# A comparison of volume per atom and lattice parameter c across crystals of the WC type

This section turns to 13 crystals of the WC type, whose volume per atom and lattice parameter c were computed with PET-OMAD-S as implemented in UPET 0.3.1 and are listed in the table that follows.

| crystal | volume per atom (Å³) | c (Å) |
|---|---|---|
| GaP | 17.10 | 3.16 |
| AlP | 16.52 | 3.08 |
| BP | 10.34 | 2.68 |
| CuAu | 14.52 | 4.28 |
| YSc | 27.30 | 5.34 |
| RhMo | 14.24 | 4.42 |
| CrN | 7.82 | 2.55 |
| SiC | 8.90 | 2.59 |
| ZrTi | 19.62 | 4.83 |
| MgBi | 26.73 | 4.50 |
| AuPt | 15.98 | 4.80 |
| InP | 21.08 | 3.42 |
| SnP | 21.33 | 3.57 |

The lattice parameter c and the volume per atom broadly move together in this set, so that crystals with a larger lattice parameter c mostly show a larger volume per atom as well. RhMo runs against this tendency: its lattice parameter c of 4.42 Å is larger than that of GaP (3.16 Å), yet its volume per atom, 14.24 Å³, is smaller than the 17.10 Å³ found for GaP. The largest volume per atom in the table is found for YSc, namely 27.30 Å³, and the smallest for CrN, namely 7.82 Å³.